# Table of density and volume per atom for crystals of space group Pn-3m

The following table gives calculated values of density and volume per atom for 10 crystals of space group Pn-3m. All calculations used PBEsol and were run in VASP.

| crystal | density (g/cm³) | volume per atom (Å³) |
|---|---|---|
| C2O | 2.5 | 8.71 |
| Li2O | 1.4 | 11.81 |
| Ti2H | 4.4 | 12.20 |
| Cu2O | 6.3 | 12.63 |
| Zn2O | 5.3 | 15.33 |
| Ag2O | 7.4 | 17.34 |
| Zr2O | 6.0 | 18.44 |
| Sn2O | 6.3 | 22.32 |
| Pb2O | 9.2 | 25.95 |
| Pb2Se | 6.2 | 43.82 |

At one end of the volume per atom range stands Pb2Se with 43.82 Å³. At the other end stands C2O with 8.71 Å³. Crystals with a higher density tend to have a larger volume per atom as well. An exception: Ag2O has a higher density than Pb2Se (7.4 g/cm³ and 6.2 g/cm³), but the volume per atom of Ag2O, 17.34 Å³, is smaller than that of Pb2Se, 43.82 Å³. A further exception is Cu2O. Its density is higher than that of Zr2O (6.3 g/cm³ against 6.0 g/cm³), yet its volume per atom is smaller (12.63 Å³ against 18.44 Å³). The density is the mean atomic mass divided by the volume per atom. With the mass in u and the volume in Å³, multiplying by 1.6605 gives the density in g/cm³. The density hardly separates Cu2O (6.3 g/cm³) from Pb2Se (6.2 g/cm³). The volume per atom does: 12.63 Å³ against 43.82 Å³.